## Computed Debye temperature, minimum optical phonon frequency and Poisson's ratio of crystals of space group Imm2

For 10 crystals of space group Imm2, the Debye temperature, minimum optical phonon frequency and Poisson's ratio were obtained from GFN1-xTB calculations carried out in tblite 0.8.0, and the results are compiled below. The mean atomic mass column is determined by the formula of each crystal, not by the calculations.

| crystal | elastic Debye temperature (K) | min. optical phonon at Γ (cm⁻¹) | mean atomic mass (u) | Poisson's ratio |
|---|---|---|---|---|
| SiC | 879.96 | 294.1 | 20.05 | 0.2687 |
| Si3Ge2Sn | 324.88 | 42.1 | 58.04 | 0.3145 |
| Si3GeSn2 | 272.16 | 10.1 | 65.72 | 0.3489 |
| AlIn4AsP4 | 259.48 | 26.1 | 68.51 | 0.3430 |
| GaIn4AsP4 | 258.47 | 30.5 | 72.78 | 0.3364 |
| Al5As2P3 | 409.28 | 61.8 | 37.77 | 0.2864 |
| In5AsP4 | 244.26 | 35.7 | 77.29 | 0.3415 |
| Al3AsP2 | 423.69 | 88.2 | 36.30 | 0.2823 |
| SiSn | 229.03 | 43.5 | 73.40 | 0.3641 |
| Ga3In2As5 | 240.10 | 19.6 | 81.34 | 0.3219 |

Among the crystals listed, SiC exhibits the highest Debye temperature, at 879.96 K, while SiSn exhibits the lowest, at 229.03 K. A broad inverse correlation between mean atomic mass and Debye temperature is observed, with a higher mean atomic mass mostly going together with a lower Debye temperature. This tendency is not followed by In5AsP4 and SiSn. Although the mean atomic mass of In5AsP4 is higher (77.29 u against 73.40 u), its Debye temperature of 244.26 K is higher than the 229.03 K of SiSn. A mean Debye temperature of 250.58 K is found for the 4 crystals that contain indium, and of 423.17 K for the others.